# Crystals of three elements, calculated density and volume per atom

The table lists density and volume per atom for 16 crystals of three elements, calculated with PET-OMat-S in UPET 0.3.1. The mean atomic mass is not a calculated result but follows from the formula.

```
crystal            density (g/cm³)  volume per atom (Å³)  mean atomic mass (u)
Si11GeC2 (R3m)                 2.7                17.585                  29.0
Na2VF6 (P-3m1)                 3.0                13.025                  23.4
Li2VSe2 (Fmm2)                 3.6                20.646                  44.6
Si6SnC7 (I-4m2)                3.9                11.212                  26.5
B3SbP2 (I-4m2)                 4.3                13.754                  36.0
NbAlO4 (Cmmm)                  4.7                10.719                  30.6
ZrTiB4 (Immm)                  5.3                 9.508                  30.4
La2TiO5 (Pnma)                 5.4                15.699                  50.7
Y3ScCu4 (Im-3m)                5.9                19.979                  70.7
Sc3In2N5 (I4/mmm)              5.9                12.148                  43.5
LaRhSi3 (I4mm)                 6.0                18.146                  65.2
V4Ge5Sn (Imm2)                 6.4                17.797                  68.6
CaSn2Pb (P4/mmm)               7.1                28.278                 121.2
AlCuAg (C2/m)                  7.3                15.075                  66.1
Mn6GaGe (P4/mmm)               8.0                12.184                  59.0
Ti2RhRu (P4/mmm)               8.4                14.767                  74.9
```

The density ranges from 2.7 g/cm³ for Si11GeC2 to 8.4 g/cm³ for Ti2RhRu. A higher mean atomic mass generally goes with a higher density in this set. The trend does not hold for Li2VSe2 and ZrTiB4. With 44.6 u against 30.4 u, the mean atomic mass of Li2VSe2 is higher, while its density, 3.6 g/cm³ against 5.3 g/cm³, is lower. Li2VSe2 has heavier atoms than ZrTiB4, yet its volume per atom of 20.646 Å³, against 9.508 Å³, outweighs this and makes it the less dense crystal. The 3 crystals that contain silicon have a mean density of 4.2 g/cm³, the others one of 5.8 g/cm³.